**Sheets that contain gallium: mean nearest-neighbour distance, layer spacing and energy above the bulk**

For 11 sheets that contain gallium, we calculated mean nearest-neighbour distance, layer spacing and energy above the bulk with PET-OMat-S+D3(BJ) in UPET. The results are in the table.

\begin{tabular}{lrrrr}
\hline
crystal & form & mean nearest-neighbour distance (Å) & layer spacing (Å) & energy above the bulk (J/m²) \\
\hline
GaAgBr4 & 2 layers & 2.590 & 6.09 & 0.235 \\
GaSBr & 2 layers & 2.463 & 7.73 & 0.257 \\
Ga3Se2S & 2 layers & 2.410 & 7.89 & 0.294 \\
Ga6SeS5 & 2 layers & 2.358 & 7.74 & 0.295 \\
GaCuI4 & 2 layers & 2.726 & 6.51 & 0.304 \\
Ga4Te2SeS & 3 layers & 2.474 & 8.08 & 0.305 \\
Ga3InSe4 & 2 layers & 2.495 & 8.05 & 0.308 \\
Ga2In4TeSe5 & 2 layers & 2.603 & 8.25 & 0.313 \\
GaIn5Te2Se4 & 2 layers & 2.667 & 8.37 & 0.316 \\
GaIn3Se3S & 3 layers & 2.545 & 8.15 & 0.317 \\
ScGaS3 & 2 layers & 2.342 & 8.94 & 0.523 \\
\hline
\end{tabular}

In most cases, the crystal with the larger layer spacing also has the higher energy above the bulk. Ga3Se2S and GaCuI4 break the trend. With 7.89 Å, the layer spacing of Ga3Se2S is larger than the 6.51 Å of GaCuI4. The energy above the bulk of Ga3Se2S is lower, though: 0.294 J/m² against 0.304 J/m². In energy above the bulk, GaAgBr4 sits at the bottom with 0.235 J/m². ScGaS3 sits at the top with 0.523 J/m².